Quantum ESPRESSO was used with PBEsol to calculate the volume per atom, maximum atomic spin moment and formation energy of 6 crystals of space group I-4m2. The table gives the results.

| crystal | volume per atom (Å³) | max. spin moment of an atom (μB) | formation energy (eV/atom) |
|---|---|---|---|
| MnPtSb | 19.5 | 3.883 | −0.24 |
| MnCuSb | 17.8 | 3.805 | 0.14 |
| CoNiPt2 | 12.9 | 1.921 | −0.06 |
| TiNbO4 | 12.1 | 0.296 | −2.85 |
| TaVO4 | 12.0 | 1.440 | −2.63 |
| Fe2CoNi | 10.8 | 2.603 | 0.01 |

MnCuSb has the highest formation energy in the table, at 0.14 eV/atom. TiNbO4 has the lowest, at −2.85 eV/atom. In most pairs of crystals, the one with the higher formation energy also has the larger maximum atomic spin moment. Fe2CoNi is an exception. Its formation energy is higher than that of MnPtSb, 0.01 eV/atom against −0.24 eV/atom. Yet its maximum atomic spin moment is smaller, 2.603 μB against 3.883 μB.